Scope: 13 crystals that contain hafnium. Quantities: density, mean nearest-neighbour distance and formation energy. Method: PBEsol, run in ABINIT. Mean atomic mass is derived from the formula, not from the calculations. These calculations do not show whether all of these crystals can be made. Some exist only on paper.

<table>
<tr><th>crystal</th><th>structure</th><th>mean atomic mass (u)</th><th>density (g/cm³)</th><th>mean nearest-neighbour distance (Å)</th><th>formation energy (eV/atom)</th></tr>
<tr><td>Y2Hf2O7</td><td>C2/m</td><td>58.80</td><td>6.153</td><td>2.003</td><td>−3.554</td></tr>
<tr><td>HfTaAl4</td><td>F-43m</td><td>77.89</td><td>8.008</td><td>2.724</td><td>−0.310</td></tr>
<tr><td>HfTiPb2O6</td><td>Imm2</td><td>73.68</td><td>9.346</td><td>2.040</td><td>−2.489</td></tr>
<tr><td>Ba3HfTi2O9</td><td>P4/mmm</td><td>55.35</td><td>6.986</td><td>2.157</td><td>−3.283</td></tr>
<tr><td>Hf2TaC3</td><td>P-3m1</td><td>95.66</td><td>13.507</td><td>2.261</td><td>−0.936</td></tr>
<tr><td>HfTiSi2O8</td><td>I-4m2</td><td>34.21</td><td>5.581</td><td>1.695</td><td>−3.077</td></tr>
<tr><td>HfAlWC</td><td>P-6m2</td><td>100.33</td><td>11.524</td><td>2.335</td><td>−0.413</td></tr>
<tr><td>HfNiSn</td><td>half-Heusler</td><td>118.63</td><td>10.723</td><td>2.616</td><td>−0.692</td></tr>
<tr><td>HfO2</td><td>C2/m</td><td>70.16</td><td>8.181</td><td>1.981</td><td>−3.546</td></tr>
<tr><td>HfSi2</td><td>fluorite</td><td>78.22</td><td>6.576</td><td>2.680</td><td>0.205</td></tr>
<tr><td>HfTiO4</td><td>R-3m</td><td>48.39</td><td>8.179</td><td>2.085</td><td>−3.205</td></tr>
<tr><td>Sr2HfTiO6</td><td>P4/mmm</td><td>49.76</td><td>6.463</td><td>2.126</td><td>−3.331</td></tr>
<tr><td>Sr2HfTiO6</td><td>I4/m</td><td>49.76</td><td>6.583</td><td>2.093</td><td>−3.359</td></tr>
</table>

Crystals with a higher formation energy mostly have a larger mean nearest-neighbour distance as well. The tendency does not hold for HfTiSi2O8 and Sr2HfTiO6 (I4/m). Although HfTiSi2O8 has the higher formation energy, −3.077 eV/atom against −3.359 eV/atom, its mean nearest-neighbour distance of 1.695 Å is smaller than the 2.093 Å of Sr2HfTiO6 (I4/m). The mean nearest-neighbour distance ranges from 1.695 Å for HfTiSi2O8 to 2.724 Å for HfTaAl4.